# Computed band gap and effective hole mass for a set of crystals of space group Cm

Here the band gap and effective hole mass of 8 crystals of space group Cm are shown. Each value was calculated in VASP 6.6.1, with AM05 as the method. The structures were not relaxed in these calculations. They had already been relaxed with PBE. Measured band gaps are usually larger than those calculated with AM05.

```
crystal      band gap (eV)  hole mass (mₑ)
AlGa2As3              0.48            0.09
TaNbO5                2.23            2.16
Al2Ga2InAs5           0.53            0.10
AlIn5P6               0.82            0.16
TaVO5                 1.59            2.21
Al2GaAs2P             1.43            0.22
AlB5P6                0.89            0.30
Ge5SnTe4Se2           0.41            0.22
```

- The band gap ranges from 0.41 eV for Ge5SnTe4Se2 to 2.23 eV for TaNbO5.
- It can be seen that effective hole mass and band gap mostly rise together: the crystals with a larger effective hole mass usually have a larger band gap.
- Not all crystals follow the trend, as Ge5SnTe4Se2 and Al2Ga2InAs5 show. The effective hole mass is larger for Ge5SnTe4Se2 (0.22 mₑ versus 0.10 mₑ), but the band gap of Ge5SnTe4Se2, 0.41 eV, is smaller than that of Al2Ga2InAs5, 0.53 eV.
- A mean band gap of 0.83 eV is found for the 5 crystals that contain aluminium, and one of 1.41 eV for all the others.